**Effective hole mass, volume per atom, formation energy and band gap of crystals of space group Cm**

The table below lists the effective hole mass, volume per atom, formation energy and band gap of 16 crystals of space group Cm, as calculated with r2SCAN in the unnamed code.

| crystal | hole mass (mₑ) | volume per atom (Å³) | formation energy (eV/atom) | band gap (eV) |
|---|---|---|---|---|
| MgHg5S6 | 0.2 | 25.466 | -0.46 | 0.370 |
| AlGaIn2Sb3As | 0.1 | 30.338 | -0.28 | 0.396 |
| Al2InB3As6 | 0.2 | 19.062 | -0.02 | 0.415 |
| In6SbAsP4 | 0.1 | 27.604 | -0.34 | 0.452 |
| Si2Ge2Sn | 0.1 | 23.775 | 0.07 | 0.469 |
| GaCd2AgSe3S | 0.3 | 25.933 | -0.67 | 1.025 |
| AlGaInAs3 | 0.2 | 24.547 | -0.48 | 1.047 |
| BeCu2SiSeS3 | 0.6 | 17.316 | -0.66 | 1.588 |
| YGa3N4 | 1.6 | 12.993 | -0.76 | 1.716 |
| Zn3Cd2Se2S3 | 0.3 | 23.000 | -0.87 | 1.761 |
| AlGa3Hg2Se4 | 0.4 | 27.771 | -0.56 | 1.779 |
| Al5As4P | 0.3 | 22.389 | -0.65 | 1.796 |
| ZnBe2CdTe4 | 0.3 | 26.897 | -0.48 | 2.227 |
| NaYSeS | 0.6 | 24.129 | -2.08 | 2.466 |
| Mg3Be2CdTe6 | 0.5 | 29.961 | -0.73 | 2.710 |
| Ca3NbVO8 | 2.5 | 13.881 | -3.09 | 3.949 |

In general, a larger effective hole mass goes together with a larger band gap. Not every pair follows this pattern. For BeCu2SiSeS3 the effective hole mass is 0.6 mₑ and for ZnBe2CdTe4 it is 0.3 mₑ, so BeCu2SiSeS3 has the larger effective hole mass, yet the band gap of BeCu2SiSeS3, 1.588 eV, is smaller than the 2.227 eV of ZnBe2CdTe4. Ca3NbVO8 shows the largest band gap in the table (3.949 eV), while the smallest belongs to MgHg5S6 (0.370 eV).